The degree of spin polarisation near the Fermi level and net spin moment per atom in this table belong to 6 crystals that contain sulfur and result from calculations with SCAN in GPAW. A separate rev-vdW-DF2 relaxation fixed the crystal structures before this step. You do not need a calculation for the mean atomic mass, since the formula already gives it.

| crystal | structure | mean atomic mass (u) | degree of spin polarisation (%) | net moment per atom (μB) |
|---|---|---|---|---|
| TaFeTe2S2 | P-6m2 | 92.69 | 21.2 | 0.448 |
| ReWS4 | P-6m2 | 83.05 | 61.0 | 0.138 |
| FeSbTe2S2 | P-6m2 | 82.82 | 9.0 | 0.328 |
| NbFeTe2S2 | P-6m2 | 78.01 | 14.1 | 0.470 |
| TaFeS4 | P-6m2 | 60.84 | 32.5 | 0.397 |
| VFeS2F2 | Pmm2 | 34.82 | 6.6 | 0.738 |

- Of all entries, ReWS4 shows the highest degree of spin polarisation near the Fermi level (61.0 %) and VFeS2F2 the lowest (6.6 %).
- The net spin moment per atom and the degree of spin polarisation near the Fermi level mostly move in opposite directions: where the net spin moment per atom is larger, the degree of spin polarisation near the Fermi level is usually lower.
- TaFeTe2S2 does not fit this tendency: its net spin moment per atom is larger than that of FeSbTe2S2 (0.448 μB against 0.328 μB), yet its degree of spin polarisation near the Fermi level is higher, 21.2 % against 9.0 %.